### Crystals that contain tin, bulk modulus, minimum optical phonon frequency and Young's modulus

This table holds calculated bulk modulus, minimum optical phonon frequency and Young's modulus for 18 crystals that contain tin. The method was LDA, and the program was the unnamed code. Mean atomic masses come from the formulas, not from the calculations.

| crystal | structure | mean atomic mass (u) | bulk modulus (GPa) | min. optical phonon at Γ (cm⁻¹) | Young's modulus (GPa) |
|---|---|---|---|---|---|
| Li8SnO6 | P6_3cm | 18.01 | 82 | 96.4 | 116.4 |
| SiGe2SnO8 | C2/m | 35.00 | 249 | 158.1 | 354.3 |
| Si11Sn | R3 | 35.64 | 90 | 78.4 | 141.9 |
| Si3GeSnC3 | P3m1 | 38.95 | 145 | 60.4 | 176.4 |
| Mg8SiGe2Sn | I4/mmm | 40.54 | 54 | 101.8 | 101.2 |
| BaSrTiSnO6 | Pmm2 | 48.75 | 164 | 71.4 | 245.9 |
| CuSnO2 | P4mm | 53.56 | 40 | 157.5 | 40.1 |
| SiSn3C4 | P-43m | 54.03 | 163 | 142.3 | 261.7 |
| CaSn2PbO6 | P4/mmm | 58.07 | 177 | -141.5 | 232.2 |
| SrSn2PbO6 | P4/mmm | 62.82 | 175 | -93.5 | 244.3 |
| Si2Sn3C | I-4m2 | 70.72 | 79 | 58.1 | 107.0 |
| Mn3Ge2Sn | P6/mmm | 71.46 | 153 | 100.6 | 232.0 |
| HfSnPb2O6 | C2/m | 80.76 | 179 | -32.4 | 202.2 |
| ScPdSn | half-Heusler | 90.03 | 114 | 159.7 | 97.9 |
| YPdSn | half-Heusler | 104.68 | 100 | 131.9 | 82.2 |
| NiAuSn8 | C222 | 120.53 | 70 | 43.6 | 71.7 |
| CePdSn | half-Heusler | 121.75 | 101 | 122.5 | 95.9 |
| Cu3Au4PdSn4 | C2/m | 129.98 | 126 | 17.9 | 96.6 |

The bulk modulus is highest for SiGe2SnO8 and lowest for CuSnO2. A higher bulk modulus tends to go with a higher Young's modulus, though not without exceptions.

The tendency fails for HfSnPb2O6 and SiSn3C4: bulk modulus 179 GPa against 163 GPa, Young's modulus 202.2 GPa against 261.7 GPa. The crystal with the higher bulk modulus, HfSnPb2O6, has the lower Young's modulus. Young's modulus values of 82.2 GPa for YPdSn and 101.2 GPa for Mg8SiGe2Sn give another exception: the Young's modulus of YPdSn is lower, although its bulk modulus is higher (100 GPa against 54 GPa).

Where the phonon table shows a negative frequency, the frequency is imaginary and the structure is not stable in this form. These calculations do not show whether all of these crystals can be made, and some exist only on paper.